Drude plasma energy and density across crystals that contain scandium, calculated values

This memo covers 10 crystals that contain scandium. For each one the table gives the Drude plasma energy and density, calculated with PBE in VASP.

| crystal | structure | Drude plasma energy (eV) | density (g/cm³) |
|---|---|---|---|
| Sc2Si2B | I4/mmm | 3.729 | 2.84 |
| ScAs | rock salt | 2.896 | 4.82 |
| ScNi2Si2 | I4/mmm | 4.966 | 5.18 |
| Sc3Cu2Ru | P-3m1 | 4.796 | 5.89 |
| Sc2AgSn | F-43m | 2.614 | 6.00 |
| ScCu2 | I4/mmm | 4.568 | 6.22 |
| Sc3CuRu2 | P-3m1 | 3.558 | 6.63 |
| ScRu | CsCl type | 7.306 | 7.31 |
| ScAg2 | I4/mmm | 4.287 | 7.58 |
| ScAu2 | I4/mmm | 4.487 | 12.99 |

No crystal in the table exceeds ScRu in Drude plasma energy (7.306 eV), and none falls below Sc2AgSn (2.614 eV). There is no consistent pattern linking Drude plasma energy to density among these entries. The 3 crystals that contain ruthenium have a mean Drude plasma energy of 5.220 eV. For the others the mean is 3.935 eV.